This table gathers lattice parameter a, maximum zone-centre phonon frequency without LO shift and elastic constant C11 for 8 crystals of space group P-42m that contain nitrogen. All of them came from GFN1-xTB calculations run in tblite.

```
crystal     a (Å)  max. phonon at Γ, no LO shift (cm⁻¹)  C11 (GPa)
B4As2PN     4.457                                   815     351.65
Sc2Ga5InN8  4.556                                   578     144.68
ScGa6InN8   4.701                                   536     144.84
YGa6InN8    4.706                                   544     134.04
Ga2InSbN4   4.729                                   549     123.09
ScIn6BN8    4.838                                   695     136.75
Al4As2PN    5.342                                   404     103.27
In4As2PN    5.808                                   376      78.17
```

The elastic constant C11 ranged from 78.17 GPa for In4As2PN to 351.65 GPa for B4As2PN. Where the elastic constant C11 was higher, the lattice parameter a was usually smaller. Not every pair followed this tendency. ScGa6InN8 had the higher elastic constant C11 (144.84 GPa against 144.68 GPa for Sc2Ga5InN8), yet its lattice parameter a was larger: 4.701 Å against 4.556 Å.